## Computed maximum zone-centre phonon frequency without LO shift and minimum optical phonon frequency of crystals of space group I4/mmm

This table collects maximum zone-centre phonon frequency without LO shift and minimum optical phonon frequency for 9 crystals of space group I4/mmm, each calculated with PET-OMat-S in UPET.

\begin{tabular}{lrr}
\hline
crystal & max. phonon at Γ, no LO shift (cm⁻¹) & min. optical phonon at Γ (cm⁻¹) \\
\hline
Na5BrCl4 & 219.61 & 44.3 \\
MnFe3Pd4 & 249.91 & 63.5 \\
V8Pt & 319.50 & 123.7 \\
CaPt2P2 & 325.58 & -61.2 \\
Nb3CN2 & 658.70 & 123.8 \\
ZrBe12 & 791.79 & 229.4 \\
LaAu2B2 & 794.17 & -28.6 \\
Be12Ni & 885.33 & 95.8 \\
LiCu2N2 & 892.57 & -100.8 \\
\hline
\end{tabular}

- The minimum optical phonon frequency and the maximum zone-centre phonon frequency without LO shift of these crystals vary independently, as far as the table shows.
- V8Pt and Nb3CN2 match closely in minimum optical phonon frequency (123.7 cm⁻¹, 123.8 cm⁻¹) and still differ clearly in maximum zone-centre phonon frequency without LO shift (319.50 cm⁻¹, 658.70 cm⁻¹).
- Of all entries, ZrBe12 has the highest minimum optical phonon frequency (229.4 cm⁻¹) and LiCu2N2 the lowest (−100.8 cm⁻¹).

The table gives the phonon frequencies. Imaginary frequencies are written with a minus sign, and their presence means this form of the structure is not stable.